Defect formation energy and outward shift of the neighbours of point defects in crystals that contain zirconium

We calculate the defect formation energy and outward shift of the neighbours of 11 point defects in crystals that contain zirconium with PET-OMat-S, using UPET 0.3.1, and collect the results in the table below.

```
crystal	crystal structure	defect	defect formation energy (eV)	mean outward shift of neighbours (Å)
ZrTiN	Pmn2_1	Zr vacancy, cell of 23 atoms	3.32	0.09
ZrHfCu2Si4	P4mm	Si-on-Cu antisite, cell of 32 atoms	0.49	0.02
ZrTiS4	P2_1/m	Zr vacancy, cell of 23 atoms	6.07	-0.23
ZrHfGe2O8	I-4	Ge vacancy (site 1 of 2), cell of 23 atoms	10.39	0.16
Sr2ZrCu2Se5	C2/m	Cu vacancy, cell of 29 atoms	0.39	-0.06
ScZr	P3m1	Sc vacancy (site 2 of 5), cell of 39 atoms	2.17	-0.01
ZrSiS	P4/nmm	S vacancy, cell of 23 atoms	3.41	0.05
Zr2TiPtSi4	Pm	Zr vacancy (14-fold site), cell of 31 atoms	3.17	-0.03
ZrHf3O8	P-4m2	Zr-on-Hf antisite (site 2 of 2), cell of 48 atoms	0.27	0.02
Zr4H7O	P-43m	Zr vacancy, cell of 23 atoms	2.72	0.06
ZrSeS	–	Zr vacancy (next to 2 S and 4 Se), sheet, cell of 35 atoms	6.18	-0.28
```

Of all crystals in the table, the Ge vacancy in ZrHfGe2O8 has the largest outward shift of the neighbours (0.16 Å) and the Zr vacancy in ZrSeS the smallest (-0.28 Å). In this table, defect formation energy and outward shift of the neighbours show no clear relation. The 3 crystals that contain sulfur have a mean outward shift of the neighbours of -0.15 Å, the others one of 0.03 Å. The defect energies assume neutral defects and atoms exchanged with the pure elements.